## Results for films with (11-20) faces (ionisation energy, electron affinity and minimum direct gap)

What follows are calculated ionisation energy, electron affinity and minimum direct gap for 18 films with (11-20) faces. I did the calculations in VASP at the revTPSS level. The crystal structures I started from were relaxed with PBEsol.

```
crystal             crystal structure    film  ionisation energy (eV)  electron affinity (eV)  minimum direct gap (eV)
SnPbSe2(11-20)                   R-3m   4.3 Å                   4.665                     3.3                     1.49
MgHgTeSe(11-20)                  P3m1   6.7 Å                   5.710                     4.0                     1.73
KMgAs(11-20)                   P6_3mc   6.7 Å                   3.790                     2.8                     0.95
CsRbH2(11-20)                    R-3m  10.7 Å                   3.160                     0.7                     2.50
Ga5As4P(11-20)                    R3m   4.0 Å                   5.289                     3.6                     1.85
Zn2TeS(11-20)                     R3m   8.1 Å                   5.512                     3.4                     2.09
YAlN2(11-20)                     R-3m   9.6 Å                   3.209                     1.8                     1.62
Ga5As2P3(11-20)                   R3m   3.9 Å                   5.418                     3.7                     1.96
Mg2BrCl3(11-20)                 P-6m2  10.8 Å                   6.691                     3.3                     3.46
LiNbO3(11-20)                     R3c  10.3 Å                   6.926                     3.7                     3.19
Pb2TeSe(11-20)                   R-3m   8.9 Å                   4.764                     3.7                     1.04
Zn3Cd2Se2S3(11-20)                R3m   8.0 Å                   6.031                     3.8                     2.22
Al2AsP(11-20)                     R3m  17.7 Å                   5.535                     4.5                     1.44
Cd2TeSe(11-20)                    R3m   8.9 Å                   5.517                     4.0                     1.54
SnPbSeS(11-20)                    R3m   4.2 Å                   4.709                     3.2                     1.58
CaSb2O6(11-20)                  P-31m   5.3 Å                   7.319                     5.2                     2.10
Cd2PI(11-20)                     P3m1   4.3 Å                   5.665                     3.2                     2.79
Na4HgP2(11-20)                   R-3m   5.0 Å                   2.922                     1.9                     1.20
```

Of all the crystals here, CaSb2O6(11-20) has the highest ionisation energy, 7.319 eV, and Na4HgP2(11-20) the lowest ionisation energy, 2.922 eV. Where the electron affinity is larger, the ionisation energy is mostly higher as well. I'd point out Pb2TeSe(11-20) and Cd2PI(11-20) as a counterexample. Pb2TeSe(11-20) has an electron affinity of 3.7 eV and Cd2PI(11-20) one of 3.2 eV, while their ionisation energies are 4.764 eV and 5.665 eV, so the ionisation energy of Pb2TeSe(11-20) is lower.